## Calculated mean nearest-neighbour distance and surface energy of films with (010) faces

UPET was used with PET-OMAD-S to calculate the mean nearest-neighbour distance and surface energy of 9 films with (010) faces. The table gives the results.

```
crystal,crystal structure,film,mean nearest-neighbour distance (Å),surface energy (J/m²)
CsI3(010),Pnma,6.8 Å,3.135,0.048
Cd3SeS2(010),Imm2,18.8 Å,2.514,0.419
BaN2(010),C2/c,4.4 Å,1.698,0.648
YTaO4(010),P2/c,5.5 Å,1.941,0.694
Ca2GaSb(010),Amm2,4.6 Å,2.848,0.730
YSc2In2N5(010),Immm,4.7 Å,2.221,0.925
YSc2AlN4(010),C2/m,6.4 Å,2.006,2.164
Rh2SiGe(010),Pmc2_1,19.3 Å,2.380,2.399
NbWMo(010),Fmm2,4.5 Å,2.587,2.778
```

Here the surface energy does not follow the mean nearest-neighbour distance in any clear pattern. The mean nearest-neighbour distance is largest for CsI3(010) and smallest for BaN2(010). The values are 3.135 Å and 1.698 Å.